The table lists the band gaps of 13 crystals that contain platinum, calculated with HSE06 in VASP 6.6.1. All structures were taken from an earlier relaxation with PBE. The mean atomic mass is not a calculated result. It follows from the chemical formula.

| crystal | structure | band gap (eV) | mean atomic mass (u) |
|---|---|---|---|
| MnPtSb | half-Heusler | 0.0 | 124 |
| GdPtBi | half-Heusler | 0.0 | 187 |
| LaGdPt2Bi2 | P-4m2 | 0.0 | 184 |
| PtAs2 | Pa-3 | 0.5 | 115 |
| PtPb3S8 | R-3m | 0.8 | 89 |
| K2PtI6 | Fm-3m | 1.2 | 115 |
| TiPt2SnS8 | C2/m | 1.2 | 68 |
| HfPtGe | half-Heusler | 1.5 | 149 |
| ZrPtSi | half-Heusler | 1.7 | 105 |
| K2Pt4Se3S3 | Cm | 1.8 | 99 |
| PtSn3S8 | R-3m | 1.9 | 67 |
| LiPtClO6 | P312 | 2.5 | 37 |
| PtF4 | Fdd2 | 3.2 | 54 |

Most crystals with a higher mean atomic mass have a smaller band gap, with some exceptions. The trend does not always hold. HfPtGe has a higher mean atomic mass than PtPb3S8 (149 u against 89 u), yet its band gap is larger: 1.5 eV compared with 0.8 eV. ZrPtSi and TiPt2SnS8 also run against the trend. The mean atomic mass of ZrPtSi is higher (105 u against 68 u), but the band gap of ZrPtSi, 1.7 eV, is larger than the 1.2 eV found for TiPt2SnS8.